The table lists densities of states near the Fermi level for 6 crystals of space group Fmmm that contain cobalt, calculated with PBE in SIESTA 5.4.2. Structural relaxation was done beforehand, with PBEsol. Unlike the other columns, the mean atomic mass comes from the formula and was not calculated.

| crystal | DOS within 0.2 eV of the Fermi level (states/eV per atom) | mean atomic mass (u) |
|---|---|---|
| HfCoW | 0.806 | 140.42 |
| Fe2Co3Pt3 | 0.824 | 109.22 |
| Fe2Co3Pd3 | 0.821 | 75.97 |
| Fe2Co3Ni3 | 0.811 | 58.07 |
| MnFe2Co2 | 1.117 | 56.90 |
| FeCoB | 0.722 | 41.86 |

For these crystals, the density of states near the Fermi level and the mean atomic mass show no evident connection. Compare HfCoW and Fe2Co3Ni3. Their densities of states near the Fermi level are nearly equal (0.806 states/eV per atom against 0.811 states/eV per atom), yet the mean atomic mass of HfCoW is 140.42 u and that of Fe2Co3Ni3 is 58.07 u. The density of states near the Fermi level grows steadily along Fe2Co3Ni3 0.811 states/eV per atom, Fe2Co3Pd3 0.821 states/eV per atom, Fe2Co3Pt3 0.824 states/eV per atom, where a single element is replaced by the next one down its group. For the density of states near the Fermi level, the two ends of the table are FeCoB at 0.722 states/eV per atom and MnFe2Co2 at 1.117 states/eV per atom.